Crystals that contain cadmium: minimum optical phonon frequency, transverse speed of sound and Poisson's ratio

Below you will find 10 crystals that contain cadmium, each with its minimum optical phonon frequency, transverse speed of sound and Poisson's ratio. These numbers were calculated, not measured: the method is MACE-MPA-0, and the program is MACE.

| crystal | structure | min. optical phonon at Γ (cm⁻¹) | transverse speed of sound (km/s) | Poisson's ratio |
|---|---|---|---|---|
| ZnAl4CdO8 | F-43m | 152 | 3.97 | 0.31 |
| ZnCdSnO4 | Pmma | 50 | 2.67 | 0.34 |
| Ga2Cd3SnO8 | Cm | 59 | 2.37 | 0.37 |
| MgZnCd2O4 | Amm2 | 54 | 2.16 | 0.38 |
| Mg2Cd2SeS3 | P3m1 | 35 | 2.09 | 0.35 |
| MgCd2SeS2 | P3m1 | 29 | 1.92 | 0.36 |
| Nb2Cd3As4 | P-43m | -31 | 1.66 | 0.37 |
| GaInCdTe4 | P222 | 40 | 1.54 | 0.29 |
| CdHg4S5 | I-4m2 | 23 | 1.50 | 0.36 |
| Cd3Hg2Te5 | R3m | 18 | 1.44 | 0.34 |

There is a tendency here: a higher minimum optical phonon frequency usually goes along with a higher transverse speed of sound. The trend is not followed by GaInCdTe4 and MgCd2SeS2. The minimum optical phonon frequency of GaInCdTe4 is higher (40 cm⁻¹, against 29 cm⁻¹ for MgCd2SeS2), while the transverse speed of sound of GaInCdTe4, at 1.54 km/s, is lower than the 1.92 km/s of MgCd2SeS2.

A further exception shows up when we compare CdHg4S5 with Nb2Cd3As4. Even though CdHg4S5 has the higher minimum optical phonon frequency of the two (23 cm⁻¹ versus -31 cm⁻¹), the transverse speed of sound of CdHg4S5 is lower, with 1.50 km/s while Nb2Cd3As4 reaches 1.66 km/s. The highest minimum optical phonon frequency belongs to ZnAl4CdO8 (152 cm⁻¹), and the lowest to Nb2Cd3As4 (-31 cm⁻¹). Here is how to read a negative phonon frequency in this table: it is an imaginary frequency written with a minus sign. A structure with such a frequency is not stable in this form.